## Crystals that contain antimony: computed estimated Vickers hardness, elastic constant C33 and density

Using UPET 0.3.1 with PET-OMat-S, the estimated Vickers hardness, elastic constant C33 and density were calculated for 7 crystals that contain antimony, and the table below gives the values.

```
crystal       structure  estimated Vickers hardness (GPa)  C33 (GPa)  density (g/cm³)
B4SbAs2P          P-42m                                16     239.58              5.0
Ga2In2Sb3As         R3m                                 3      85.11              5.3
In3Sb2P           I-4m2                                 3      61.86              5.2
Ga3InSb2As2        P3m1                                 4     106.31              5.2
In4SbAs2P         P-42m                                 4      67.44              5.2
Al3Ga2Sb3As2        R3m                                 5     108.96              4.4
GaIn2Sb3          I-4m2                                 3      54.08              5.4
```

With 5.4 g/cm³, GaIn2Sb3 shows the highest density of the set, whereas Al3Ga2Sb3As2, at 4.4 g/cm³, shows the lowest density. Where the estimated Vickers hardness is higher, the density is mostly lower. For B4SbAs2P and Al3Ga2Sb3As2 the tendency does not hold. With 16 GPa, the estimated Vickers hardness of B4SbAs2P is higher than the 5 GPa of Al3Ga2Sb3As2, yet its density, 5.0 g/cm³, is higher than 4.4 g/cm³.